The table holds calculated gap between filled and empty levels and maximum atomic spin moment. It covers 14 point defects in crystals that contain copper. The method is r2SCAN+rVV10, and the program is the unnamed code.

| crystal | crystal structure | defect | gap between filled and empty levels (eV) | max. spin moment of an atom (μB) |
|---|---|---|---|---|
| CuSiO3 | Pmma | 12.5% Sn | 1.16 | 0.7 |
| CuCSN | R3m | Al-doped, cell of 52 atoms | 0.46 | 0.5 |
| Cu2O | Pn-3m | Mo-doped, cell of 48 atoms | 0.29 | 2.3 |
| CuHClF | R3m | Pb-doped, −1% biaxial strain in the (0001) plane, cell of 32 atoms | 0.19 | 0.2 |
| Cu2SO4 | Fddd | S-on-Cu antisite, cell of 28 atoms | 0.16 | 0.4 |
| Cu2SiS3 | Cc | V-doped, cell of 36 atoms | 0.13 | 1.3 |
| CrCuS2 | R3m | H interstitial, cell of 29 atoms | 0.02 | 2.8 |
| CuInS2 | I-42d | Cr-doped, cell of 40 atoms | 0.00 | 3.8 |
| InCuSe2 | I-42d | Ni-doped, cell of 32 atoms | 0.00 | 0.8 |
| AlCuO2 | P6_3/mmc | Pt-doped, cell of 32 atoms | 0.00 | 0.2 |
| GaInCu2O4 | Pmma | In vacancy, cell of 31 atoms | 0.00 | 0.3 |
| Ba2CuO2F | R-3m | Ni-doped, cell of 42 atoms | 0.00 | 0.8 |
| YCuO2 | R-3m | P-doped, cell of 52 atoms | 0.00 | 0.2 |
| GaCuSe2 | I-42d | Cr-doped, cell of 32 atoms | 0.00 | 3.9 |

Knowing the maximum atomic spin moment of a crystal here says little about its gap between filled and empty levels. For the 7 crystals that contain oxygen, the maximum atomic spin moment averages 0.7 μB. For all others it averages 1.9 μB.